## Palladium vacancies and their calculated defect formation energy and density of states near the Fermi level

For 10 palladium vacancies, the table gives the defect formation energy and density of states near the Fermi level as obtained from PBE calculations carried out with CP2K.

| crystal | crystal structure | defect | defect formation energy (eV) | DOS within 0.4 eV of the Fermi level (states/eV per atom) |
|---|---|---|---|---|
| Ni3Pd2Pt3Si4 | Pm | Pd vacancy (12-fold site), cell of 23 atoms | 1.371 | 0.244 |
| NiPdGe | P4/nmm | Pd vacancy, cell of 23 atoms | 1.322 | 0.273 |
| PdSi | Pnma | Pd vacancy, cell of 31 atoms | 1.933 | 0.282 |
| PdPtGe2 | Pmn2_1 | Pd vacancy, cell of 31 atoms | 1.090 | 0.317 |
| BaPd2 | cubic Laves | Pd vacancy, cell of 23 atoms | 1.428 | 0.368 |
| CdPd5Se | P4/mmm | Pd vacancy (12-fold site), cell of 27 atoms | 1.264 | 0.412 |
| CrPdO2 | R-3m | Pd vacancy, cell of 27 atoms | 0.978 | 0.417 |
| SrPd2As2 | P4/nmm | Pd vacancy (4-fold site), cell of 29 atoms | 0.947 | 0.499 |
| PdSe2 | Pa-3 | Pd vacancy, cell of 23 atoms | 0.722 | 0.575 |
| LaPd5 | P6/mmm | Pd vacancy (6-fold site), cell of 35 atoms | 0.914 | 0.732 |

If the crystals are compared in pairs, the one with the higher density of states near the Fermi level mostly has the lower defect formation energy. An exception is found in the Pd vacancy in PdSi and the Pd vacancy in Ni3Pd2Pt3Si4, where the crystal with the higher density of states near the Fermi level, the Pd vacancy in PdSi (0.282 states/eV per atom against 0.244 states/eV per atom), has the higher defect formation energy, 1.933 eV against 1.371 eV. Of the crystals listed, the Pd vacancy in PdSi has the highest defect formation energy, 1.933 eV, and the Pd vacancy in PdSe2 the lowest, 0.722 eV.